For this comparison I took 14 point defects in crystals that contain cadmium and calculated their outward shift of the neighbours and maximum shift of a host atom with PBE, using GPAW.

```
crystal,crystal structure,defect,mean outward shift of neighbours (Å),max. shift of a host atom (Å)
MgCd3S4,Amm2,"S vacancy (next to 4 Cd), cell of 31 atoms",-0.39,0.50
Zn3Cd3TeS5,P3m1,"S vacancy (site 5 of 5), cell of 35 atoms",-0.32,0.48
Cd3SeS2,P3m1,"Se vacancy (site 1 of 2), cell of 35 atoms",-0.28,0.57
Cd2HgS3,P3m1,"S vacancy (next to 4 Cd), −1% biaxial strain in the (0001) plane, cell of 23 atoms",-0.28,0.69
Cd2P2O7,C2/m,"O vacancy (site 1 of 3), cell of 32 atoms",-0.19,0.19
Al2Cd,I4/mmm,"Cd vacancy, cell of 26 atoms",-0.07,0.27
RbCdF3,cubic perovskite,"F vacancy, cell of 39 atoms",-0.05,0.10
CdS,wurtzite,"Cd vacancy, cell of 35 atoms",-0.03,0.07
MgCd5Se3S3,P3m1,"Cd vacancy (site 5 of 5), cell of 35 atoms",-0.02,0.25
AlInCdO4,R3m,"Al vacancy, cell of 27 atoms",0.21,0.29
Ga2CdTe4,I-4,"Te-on-Ga antisite (site 2 of 2), cell of 35 atoms",0.35,0.42
Cd2PI,P3m1,"Cd vacancy (4-fold site), cell of 35 atoms",0.42,0.42
CdPtF6,R-3,"Pt vacancy, cell of 31 atoms",0.44,0.45
ZnCdO2,P3m1,"Zn vacancy (site 3 of 3), cell of 35 atoms",0.55,0.68
```

If I sort the table by maximum shift of a host atom, the S vacancy in Cd2HgS3 comes out on top at 0.69 Å and the Cd vacancy in CdS at the bottom at 0.07 Å. In this table I find no clear connection between the outward shift of the neighbours and the maximum shift of a host atom.